**Crystals that contain germanium: density and transverse speed of sound**

This table covers 11 crystals that contain germanium. Listed are density and transverse speed of sound, calculated at the GFN1-xTB level with tblite.

```
crystal       structure  density (g/cm³)  transverse speed of sound (km/s)
GeSn        zinc blende              5.6                             1.996
SiGe6Pb            Amm2              5.3                             2.216
SiGe4Sn3          P-43m              5.3                             2.147
Si3Ge5SnPb           P1              5.1                             2.490
Si2Ge3Sn3          P3m1              4.9                             1.457
Si3Ge4Sn3           R3m              4.7                             2.255
Si5Ge4Sn3          P3m1              4.3                             2.568
Si4Ge5Sn           Imm2              4.1                             2.936
Si6Ge5Sn           P31m              3.8                             3.085
SiGe                 Pm              3.6                             3.246
Si8GeSn             R3m              3.0                             3.537
```

The table shows a tendency for transverse speed of sound to be lower where density is higher. Compare SiGe6Pb and Si2Ge3Sn3: SiGe6Pb has the higher density (5.3 g/cm³, 4.9 g/cm³), yet its transverse speed of sound of 2.216 km/s is higher than that of Si2Ge3Sn3, 1.457 km/s. Density is highest for GeSn (5.6 g/cm³) and lowest for Si8GeSn (3.0 g/cm³).